For 10 films with (100) faces, the following table gives the net spin moment per atom, mean nearest-neighbour distance and surface energy. These values come from calculations with PBEsol, carried out in the unnamed code.

```
crystal         crystal structure    film  net moment per atom (μB)  mean nearest-neighbour distance (Å)  surface energy (J/m²)
MgFeF4(100)                  Cmmm  13.3 Å                     0.667                               1.9788                    0.5
YMn2GeC(100)                 Cmcm   5.6 Å                     0.717                               2.0545                    2.2
Mn2PtRuP2(100)             Pmn2_1   7.3 Å                     1.035                               2.3117                    1.7
MnFe5(100)                   C2/m  13.6 Å                     1.954                               2.3647                    3.1
Mn2Fe2Co(100)                C2/m  17.2 Å                     1.873                               2.3806                    3.3
Fe3CoNi3(100)                Imm2   6.2 Å                     1.701                               2.3832                    2.7
FeNi(100)                      C2   4.0 Å                     1.755                               2.3911                    2.4
EuMnCoAs2(100)              I-4m2   5.9 Å                     2.036                               2.4361                    1.5
YMnSi(100)                 P4/nmm   9.7 Å                     0.641                               2.5081                    1.8
CsErSe4(100)               P4/nbm   6.1 Å                     0.484                               2.6649                    0.4
```

Comparing the mean nearest-neighbour distance with the surface energy across the table, we find no consistent pattern connecting them. The two ends of the table in mean nearest-neighbour distance are CsErSe4(100), with 2.6649 Å, and MgFeF4(100), with 1.9788 Å, the former having the largest mean nearest-neighbour distance and the latter the smallest mean nearest-neighbour distance.